**Computed density and lattice parameter a of crystals with the rutile structure**

The density and lattice parameter a in the following table were computed in UPET with PET-OMAD-S, for 12 crystals with the rutile structure.

| crystal | density (g/cm³) | a (Å) |
|---|---|---|
| PbI2 | 5.7 | 7.52 |
| PbBr2 | 5.4 | 7.05 |
| PbCl2 | 4.7 | 6.70 |
| GeTe2 | 6.1 | 6.65 |
| MgCl2 | 2.4 | 5.91 |
| Zr2N | 6.9 | 5.36 |
| Hf2N | 13.6 | 5.30 |
| CaF2 | 2.8 | 5.16 |
| NbO2 | 5.9 | 4.93 |
| ZrO2 | 5.4 | 4.85 |
| VO2 | 4.8 | 4.56 |
| SiO2 | 4.2 | 4.20 |

Comparing the density with the lattice parameter a, there is no clear relation between them for this set of crystals. The lattice parameter a ranges from 4.20 Å for SiO2 to 7.52 Å for PbI2. The lattice parameter a rises steadily along the series PbCl2 6.70 Å, PbBr2 7.05 Å, PbI2 7.52 Å, in which one element descends its group of the periodic table.